# Table of mean nearest-neighbour distance and surface energy, films with (001) faces

Here are mean nearest-neighbour distance and surface energy of 11 films with (001) faces. Every number comes from a PBE calculation in GPAW 26.7.0.

| crystal | crystal structure | film | mean nearest-neighbour distance (Å) | surface energy (J/m²) |
|---|---|---|---|---|
| TaNb2C3(001) | Immm | 19.0 Å | 2.20 | 3.0 |
| ZnBi(001) | Pbca | 12.7 Å | 2.69 | 0.1 |
| Te(001) | Pm-3m | 16.0 Å | 3.13 | 0.2 |
| ScN(001) | rock salt | 4.5 Å | 2.13 | 1.2 |
| ReTeS(001) | F-43m | 15.3 Å | 2.48 | 0.5 |
| Ti2O3(001) | Pnma | 4.1 Å | 1.90 | 1.7 |
| WSiGe(001) | C2/m | 18.3 Å | 2.62 | 1.3 |
| Si2SnO6(001) | C2/c | 5.1 Å | 1.70 | 1.4 |
| Ti5Te4(001) | I4/m | 3.7 Å | 2.63 | 0.9 |
| TiN(001) | rock salt | 8.5 Å | 2.05 | 1.3 |
| ZnO(001) | rock salt | 4.3 Å | 2.13 | 0.6 |

Surface energy and mean nearest-neighbour distance run against each other here: a higher surface energy mostly comes with a smaller mean nearest-neighbour distance. The tendency breaks for WSiGe(001) and ZnO(001). Although the surface energy of WSiGe(001) (1.3 J/m²) is higher than that of ZnO(001) (0.6 J/m²), the mean nearest-neighbour distance of WSiGe(001) (2.62 Å) is larger than that of ZnO(001) (2.13 Å).